# Data on mean nearest-neighbour distance, band gap, surface energy and work function for films that contain cadmium

Listed below are 11 films that contain cadmium with their mean nearest-neighbour distance, band gap, surface energy and work function, all calculated with PBEsol in Quantum ESPRESSO.

| crystal | crystal structure | film | mean nearest-neighbour distance (Å) | band gap (eV) | surface energy (J/m²) | work function (eV) |
|---|---|---|---|---|---|---|
| Li3Cd(110) | Fm-3m | 4.7 Å | 2.849 | 0.000 | 0.617 | 3.1 |
| MgSc2V2Cd(100) | Cmmm | 5.7 Å | 2.667 | 0.000 | 1.370 | 3.3 |
| Ti4AlCdC2(11-20) | P-6m2 | 4.6 Å | 2.219 | 0.000 | 2.463 | 3.7 |
| TiCd(100) | P4/nmm | 4.3 Å | 2.708 | 0.000 | 1.596 | 3.9 |
| ScCd3(0001) | P6_3/mmc | 9.6 Å | 2.994 | 0.000 | 0.955 | 4.0 |
| LiCdAg2(110) | P4/mmm | 6.8 Å | 2.688 | 0.000 | 0.824 | 4.0 |
| InCd(110) | P4/nmm | 8.9 Å | 3.125 | 0.000 | 0.528 | 4.1 |
| Cd3Pd(111) | Cu3Au type | 7.2 Å | 2.853 | 0.000 | 0.770 | 4.4 |
| Mg2ZnCdO4(11-20) | R-3m | 4.6 Å | 2.067 | 0.000 | 1.821 | 4.4 |
| CdCoAs(100) | P4/nmm | 4.0 Å | 2.408 | 0.000 | 0.855 | 4.5 |
| CdIr4(10-11) | R-3m | 4.7 Å | 2.561 | 0.000 | 2.434 | 5.1 |

InCd(110) has the largest mean nearest-neighbour distance in the table, at 3.125 Å, and Mg2ZnCdO4(11-20) the smallest, at 2.067 Å. Crystals with a larger mean nearest-neighbour distance mostly have a lower surface energy, though there are exceptions. For TiCd(100) (mean nearest-neighbour distance 2.708 Å, surface energy 1.596 J/m²) and CdCoAs(100) (mean nearest-neighbour distance 2.408 Å, surface energy 0.855 J/m²), the tendency fails: the larger mean nearest-neighbour distance belongs to TiCd(100), yet its surface energy is higher. Also against the trend: ScCd3(0001) has a larger mean nearest-neighbour distance than Li3Cd(110) (2.994 Å vs. 2.849 Å) but a higher surface energy (0.955 J/m² vs. 0.617 J/m²).